This page collects the calculated formation energy, band gap and mean nearest-neighbour distance of 7 crystals that contain lutetium, obtained with PBE+D3(BJ) in the unnamed code.

| crystal | structure | formation energy (eV/atom) | band gap (eV) | mean nearest-neighbour distance (Å) |
|---|---|---|---|---|
| Lu2Bi2AsCl | P3m1 | -0.65 | 0.000 | 2.948 |
| LuTlAsCl | R3m | -1.16 | 1.743 | 2.822 |
| LuNbSe4 | P-6m2 | -0.90 | 0.000 | 2.695 |
| LuYCl6 | C2 | -2.40 | 4.623 | 2.600 |
| LuCl3 | C2/m | -2.37 | 4.758 | 2.594 |
| LuBiS2O | P4/nmm | -1.78 | 0.849 | 2.450 |
| LuCuCl2F2 | P4mm | -2.25 | 0.649 | 2.302 |

- Lu2Bi2AsCl has the highest formation energy in the table, -0.65 eV/atom, and LuYCl6 the lowest formation energy, -2.40 eV/atom.
- A higher formation energy tends to go with a smaller band gap.
- LuTlAsCl and LuCuCl2F2 are an exception. With -1.16 eV/atom against -2.25 eV/atom, LuTlAsCl has the higher formation energy, yet its band gap of 1.743 eV is larger than the 0.649 eV of LuCuCl2F2.